Calculated Poisson's ratio and transverse speed of sound of crystals that contain nickel

The Poisson's ratio and transverse speed of sound of the 20 crystals that contain nickel in the following table are calculated values, obtained with HSE06 as implemented in the unnamed plane-wave code. The mean atomic mass needs no calculation of the crystal and is obtained from the formula alone.

| crystal | Poisson's ratio | mean atomic mass (u) | transverse speed of sound (km/s) |
|---|---|---|---|
| In2Ni6C (Fm-3m) | 0.38 | 66.0 | 2.1 |
| NiSiGe (P4/mmm) | 0.36 | 53.1 | 2.6 |
| Al4CoNi2Ir (Pmmm) | 0.27 | 59.6 | 3.6 |
| Al4Ni3Pt (Cmmm) | 0.37 | 59.9 | 2.5 |
| Ni2Mo (Immm) | 0.32 | 71.1 | 3.3 |
| InNiCuPd (Pmmm) | 0.32 | 85.9 | 2.4 |
| Ti6Co2NiW3 (Cmmm) | 0.37 | 84.6 | 2.4 |
| NiPtSi2 (Pmn2_1) | 0.31 | 77.5 | 2.9 |
| Al2NiAg (Heusler) | 0.35 | 55.1 | 2.6 |
| Ti2NiW (P4/mmm) | 0.35 | 84.6 | 2.5 |
| VNi2 (Immm) | 0.33 | 56.1 | 3.3 |
| NiB (Cmcm) | 0.31 | 34.8 | 4.1 |
| Ta4NiPt (I422) | 0.30 | 162.9 | 2.6 |
| NiCuPdSb (Pmmm) | 0.37 | 87.6 | 2.0 |
| InNi2Au (P4/mmm) | 0.32 | 107.3 | 2.3 |
| Zn2Ni6C (Fm-3m) | 0.31 | 55.0 | 3.1 |
| NiIrSi2 (Pmc2_1) | 0.29 | 76.8 | 3.2 |
| Ti4NiPt3Ge4 (P-43m) | 0.30 | 93.8 | 2.9 |
| Al4Ni3Ag (Cmmm) | 0.31 | 49.0 | 3.2 |
| NiPd2Sn (P4/mmm) | 0.33 | 97.6 | 2.5 |

The Poisson's ratio and the transverse speed of sound tend to move in opposite directions: where the Poisson's ratio is higher, the transverse speed of sound is mostly lower. The tendency does not hold for every pair. VNi2 has the higher Poisson's ratio (0.33 against 0.30 for Ta4NiPt), yet its transverse speed of sound of 3.3 km/s is higher than that of Ta4NiPt, at 2.6 km/s. Of all the crystals in the table, NiB shows the highest transverse speed of sound (4.1 km/s) and NiCuPdSb the lowest (2.0 km/s).